For 15 crystals that contain lutetium, we calculated the volume per atom and density with PET-OMAD-S in UPET 0.3.1, and the results are collected in the table below. From the formula alone, the mean atomic mass is fixed, so it is not a computed result.

| crystal | structure | mean atomic mass (u) | volume per atom (Å³) | density (g/cm³) |
|---|---|---|---|---|
| Lu2YB6 | R-3m | 55.97 | 11.155 | 8.3 |
| LuS | NiAs type | 103.52 | 19.249 | 8.9 |
| Lu2Al8Co | P4/mmm | 56.79 | 16.990 | 5.6 |
| LuZrRu2 | Heusler | 117.08 | 17.205 | 11.3 |
| LuYSi2O7 | C2 | 39.28 | 12.826 | 5.1 |
| LuY2ClO4 | P4/mmm | 56.53 | 16.254 | 5.8 |
| Lu2CuAgS4 | Pm | 81.20 | 20.100 | 6.7 |
| LaLuBiAs | R3m | 149.45 | 28.982 | 8.6 |
| Lu2Ga3In3 | Pmm2 | 112.95 | 20.711 | 9.1 |
| LuTlCu2 | Heusler | 126.61 | 17.331 | 12.1 |
| Lu2ZrS2N2 | P-6m2 | 76.19 | 17.569 | 7.2 |
| Lu2Si2O7 | C2/m | 47.10 | 12.722 | 6.1 |
| Lu2O3 | P-3m1 | 79.59 | 12.315 | 10.7 |
| Lu2SeS | P4/mmm | 115.24 | 20.474 | 9.3 |
| Lu2ScAlO6 | R-3 | 51.79 | 11.457 | 7.5 |

LaLuBiAs shows the largest volume per atom in the set, 28.982 Å³, and Lu2YB6 the smallest, 11.155 Å³. Across the table, mean atomic mass and volume per atom broadly rise together. For LuZrRu2 and Lu2CuAgS4, the trend does not hold: the mean atomic mass is 117.08 u for LuZrRu2 and 81.20 u for Lu2CuAgS4, whereas the volume per atom is 17.205 Å³ and 20.100 Å³, respectively, so the volume per atom of LuZrRu2 is smaller. A further exception is Lu2YB6 compared with LuYSi2O7: its mean atomic mass is higher (55.97 u against 39.28 u), yet its volume per atom is smaller (11.155 Å³ against 12.826 Å³). Of the crystals in the table, 5 contain oxygen. Their mean volume per atom is 13.115 Å³, whereas that of the others is 18.977 Å³.